# Films with (100) faces that contain oxygen: calculated mean nearest-neighbour distance and minimum direct gap

For 14 films with (100) faces that contain oxygen, the mean nearest-neighbour distance and minimum direct gap were calculated with PBEsol using the unnamed plane-wave code, and the results are collected in the table.

| crystal | crystal structure | film | mean nearest-neighbour distance (Å) | minimum direct gap (eV) |
|---|---|---|---|---|
| CaSO4(100) | Cmcm | 3.5 Å | 1.632 | 5.2 |
| CaLi2SiO4(100) | I-42m | 12.6 Å | 1.793 | 3.9 |
| Sr2ZrHfO6(100) | I4/m | 5.7 Å | 2.080 | 3.9 |
| Li2MgZrO4(100) | I-4m2 | 8.4 Å | 2.040 | 3.8 |
| ScZrTaO6(100) | P4_2nm | 9.6 Å | 1.953 | 3.6 |
| SrHfO3(100) | Pnma | 5.8 Å | 2.070 | 3.3 |
| KNa2AsO4(100) | I-42m | 8.6 Å | 1.960 | 3.2 |
| Mg5Zn2O7(100) | C2/m | 9.4 Å | 2.039 | 2.8 |
| NbAlO4(100) | P2_1 | 9.7 Å | 1.864 | 2.5 |
| ZnAlNO(100) | Pca2_1 | 5.5 Å | 1.786 | 2.1 |
| Zr2SO3(100) | – | 10 Å, S at the surface | 2.108 | 1.6 |
| Zn2GaNO2(100) | Cmc2_1 | 14.4 Å | 1.913 | 1.3 |
| TiGeO4(100) | Cmmm | 9.6 Å | 1.858 | 1.1 |
| LaZnPO(100) | P4/nmm | 10.0 Å | 2.335 | 1.1 |

The values did not reveal any clear link between the mean nearest-neighbour distance and the minimum direct gap.